Table: density of states near the Fermi level and maximum atomic spin moment of point defects in crystals that contain phosphorus

The table lists density of states near the Fermi level and maximum atomic spin moment for 9 point defects in crystals that contain phosphorus, calculated with r2SCAN in the unnamed plane-wave code. Structures were relaxed beforehand with PBE.

```
crystal	crystal structure	defect	DOS within 0.4 eV of the Fermi level (states/eV per atom)	max. spin moment of an atom (μB)
Cs2TiPS	Pmmm	Ge-doped, cell of 25 atoms	0.454	1.0
MnPTe3	–	Si-doped, sheet, cell of 30 atoms	0.311	4.2
GdPd2P2	I4/mmm	Pt-doped, cell of 25 atoms	0.289	7.0
NbCrW2P2	P4mm	Mn-doped, cell of 24 atoms	0.488	2.3
Mn2P	P-62m	Te-doped, cell of 27 atoms	0.543	3.1
MnNiP	P-62m	Mn-on-Ni antisite, cell of 27 atoms	0.524	3.1
TaNb2P3	P-6m2	Mn-doped, cell of 24 atoms	0.281	3.0
Zr2Co6Cu6P7	Pm	14.3% C	0.443	1.2
Fe4AsP	P4mm	12.5% Zn	0.859	2.7
```

The density of states near the Fermi level ranges from 0.281 states/eV per atom for Mn-doped TaNb2P3 to 0.859 states/eV per atom for Fe4AsP with 12.5% Zn. In this set, the maximum atomic spin moment does not follow the density of states near the Fermi level in any clear way.